For 11 crystals that contain tin, we calculated the formation energy and volume per atom with PBEsol in Quantum ESPRESSO, and the results are collected in the table below.

```
crystal              formation energy (eV/atom)  volume per atom (Å³)
Sn2Pb3O7 (I4/mmm)                       −1.3575                14.460
ZnSnO3 (C2/m)                           −1.5993                12.759
SrZrSnPbO6 (P4/mmm)                     −2.3982                13.803
Hf5SnN6 (C2/m)                          −1.4176                12.058
Si5Sn2C (Cmm2)                           0.3392                20.191
Mg2ZrSnO6 (I4/m)                        −2.3502                12.109
SnPb4Se5 (I4/mmm)                       −0.5218                27.887
Sr2SnPbO6 (Fm-3m)                       −1.9782                14.205
SnSeSN2 (I-4m2)                          0.6054                15.408
Ag8Sn (I4/mmm)                          −0.0190                17.274
SnS (zinc blende)                       −0.1331                32.924
```

There is a clear tendency for the formation energy to be higher in crystals whose volume per atom is larger. For SrZrSnPbO6 and Hf5SnN6, the trend does not hold: the volume per atom is 13.803 Å³ for SrZrSnPbO6 and 12.058 Å³ for Hf5SnN6, whereas the formation energy is −2.3982 eV/atom and −1.4176 eV/atom, respectively, so the formation energy of SrZrSnPbO6 is lower. Nor does the tendency hold for SnPb4Se5 and SnSeSN2. Here the volume per atom of SnPb4Se5, 27.887 Å³, is larger than the 15.408 Å³ of SnSeSN2, but the corresponding formation energy values are −0.5218 eV/atom and 0.6054 eV/atom, so the formation energy of SnPb4Se5 is lower. At 0.6054 eV/atom, the formation energy of SnSeSN2 is the highest in the table. That of SrZrSnPbO6, −2.3982 eV/atom, is the lowest. A mean formation energy of −1.9367 eV/atom is found for the 5 crystals that contain oxygen, and one of −0.1911 eV/atom for all others.